**Values of densities across crystals of space group P-3m1**

This table holds the densities for 9 crystals of space group P-3m1. None of it is measured: the numbers were computed with PBE, using the unnamed plane-wave code. Unlike the other columns, the mean atomic mass is simply worked out from the formula.

```
crystal,density (g/cm³),mean atomic mass (u)
SiC4,1.8,15.23
AlH2,1.9,9.67
SiP5,2.3,30.49
Sc5Al,3.0,41.96
MgO,3.4,20.15
Ga2GeSe2,4.8,74.00
Ge2Se3,5.4,76.43
MoH3,5.9,24.74
Sc2Ta,7.0,90.29
```

The highest density belongs to Sc2Ta, with 7.0 g/cm³, and the lowest density to SiC4, with 1.8 g/cm³. The density and the mean atomic mass mostly rise together here, with a few crystals out of step. Take MgO (density 3.4 g/cm³, mean atomic mass 20.15 u) and SiP5 (density 2.3 g/cm³, mean atomic mass 30.49 u). The first has the higher density, but its mean atomic mass is lower, which goes against the trend. The volume per atom of SiP5 is 21.66 Å³, against 9.75 Å³ for MgO. That is why SiP5 is the less dense of the two even though its atoms are heavier, as density is mean atomic mass divided by volume per atom.